This table holds calculated values of the ionisation energy and minimum direct gap for 11 films with (11-20) faces, obtained with PBE in GPAW with local orbitals. The crystal structures come from an earlier relaxation with PBEsol.

| crystal | crystal structure | film | ionisation energy (eV) | minimum direct gap (eV) |
|---|---|---|---|---|
| TiSi3C4(11-20) | P3m1 | 7.8 Å | 4.7 | 0.7 |
| GaInAsN(11-20) | P3m1 | 5.6 Å | 5.1 | 0.8 |
| SnPbSe2(11-20) | R-3m | 8.5 Å | 4.4 | 0.8 |
| In3SbAs2(11-20) | P3m1 | 8.8 Å | 4.6 | 0.9 |
| Ga2SbAs(11-20) | R3m | 8.3 Å | 4.6 | 1.0 |
| CdPbTe2(11-20) | R-3m | 4.4 Å | 4.8 | 1.5 |
| Si(11-20) | P6_3/mmc | 11.5 Å, H-capped | 4.6 | 1.6 |
| Cd2TeSe(11-20) | P3m1 | 8.9 Å | 5.6 | 1.6 |
| GaAlN2(11-20) | P3m1 | 7.9 Å | 5.7 | 2.2 |
| ZnBeS2(11-20) | R3m | 7.2 Å | 6.3 | 3.5 |
| LiAgCl2(11-20) | R-3m | 3.7 Å | 6.9 | 4.0 |

The ionisation energy ranges from 4.4 eV for SnPbSe2(11-20) to 6.9 eV for LiAgCl2(11-20). The table shows a general tendency for the minimum direct gap to increase along with the ionisation energy, although not in every case. Compared with Si(11-20), GaInAsN(11-20) has a higher ionisation energy, 5.1 eV against 4.6 eV, but a minimum direct gap that is smaller, 0.8 eV against 1.6 eV. Another exception appears with TiSi3C4(11-20) and In3SbAs2(11-20). The ionisation energy of TiSi3C4(11-20) is higher, 4.7 eV compared with 4.6 eV for In3SbAs2(11-20), but its minimum direct gap (0.7 eV) is smaller than that of In3SbAs2(11-20) (0.9 eV).